Here are calculated change in volume per atom, maximum atomic spin moment and substitution energy for 9 point defects in crystals that contain hydrogen. The calculations were done with PBEsol in the unnamed plane-wave code.

```
crystal  crystal structure                      defect  change in volume (%)  max. spin moment of an atom (μB)  substitution energy (eV)
PH4F                P6_3mc   S-doped, cell of 36 atoms                  5.35                              0.13                     4.834
LiHS                  Ama2  Pb-doped, cell of 48 atoms                  3.37                              0.18                     3.462
AlHO2                 Pa-3   N-doped, cell of 32 atoms                  1.18                              0.30                     5.398
Li4HN               I4_1/a   C-doped, cell of 24 atoms                  2.84                              0.46                     3.945
Zn2PHO5                P-1  Cu-doped, cell of 36 atoms                 −0.23                              0.63                     2.292
FeHO2               Pmn2_1  Zn-doped, cell of 32 atoms                  2.56                              1.05                    −0.168
ZrTiH2                Pmmm  Mn-doped, cell of 32 atoms                 −1.05                              2.42                     1.204
MnHO2               P2_1/c   N-doped, cell of 32 atoms                 −2.37                              3.03                     2.701
MnNiHO3             Cmc2_1  Al-doped, cell of 24 atoms                 −0.91                              3.20                    −3.131
```

Change in volume per atom ranges from −2.37 % for N-doped MnHO2 up to 5.35 % for S-doped PH4F. Sorting by maximum atomic spin moment puts the crystals roughly, but not exactly, in order of falling change in volume per atom. C-doped Li4HN does not fit the trend. Compared with N-doped AlHO2, its maximum atomic spin moment is larger (0.46 μB against 0.30 μB), while its change in volume per atom is larger (2.84 % against 1.18 %). The 5 crystals that contain oxygen have a mean change in volume per atom of 0.05 %. The others average 2.63 %.